**Calculated band gap and electron affinity of films that contain oxygen**

The table below lists the band gap and electron affinity of 10 films that contain oxygen, as calculated with revPBE+D3(BJ) in CP2K 2026.2. The calculations were performed on structures previously relaxed with PBEsol.

| crystal | crystal structure | film | band gap (eV) | electron affinity (eV) |
|---|---|---|---|---|
| SiO2(0001) | P3_221 | 9.1 Å | 3.835 | 4.41 |
| La2AlGaO6(100) | I4/m | 5.4 Å | 3.446 | 2.18 |
| MgSiO3(100) | C2/m | 20.7 Å | 3.243 | 3.18 |
| MgSnO3(0001) | R-3 | 4.7 Å | 3.201 | 2.46 |
| MgZnO2(010) | Pmc2_1 | 5.6 Å | 2.147 | 3.15 |
| InGaZnO4(11-20) | R3m | 6.6 Å | 1.726 | 4.50 |
| In2O3(0001) | R-3c | 14.6 Å | 1.316 | 4.97 |
| K2HgO2(100) | I4/mmm | 7.8 Å | 1.240 | 1.38 |
| LaLuCO(11-20) | R3m | 3.6 Å | 0.416 | 1.70 |
| SiGeO4(100) | Pmn2_1 | 4.2 Å | 0.235 | 6.90 |

At one end of the range lies SiGeO4(100), whose electron affinity of 6.90 eV is the largest in the table. At the other end lies K2HgO2(100), with 1.38 eV. For the crystals listed here, the electron affinity cannot be predicted from the band gap in any clear way. For the 3 crystals that contain silicon, the electron affinity averages 4.83 eV. The remaining crystals average 2.91 eV.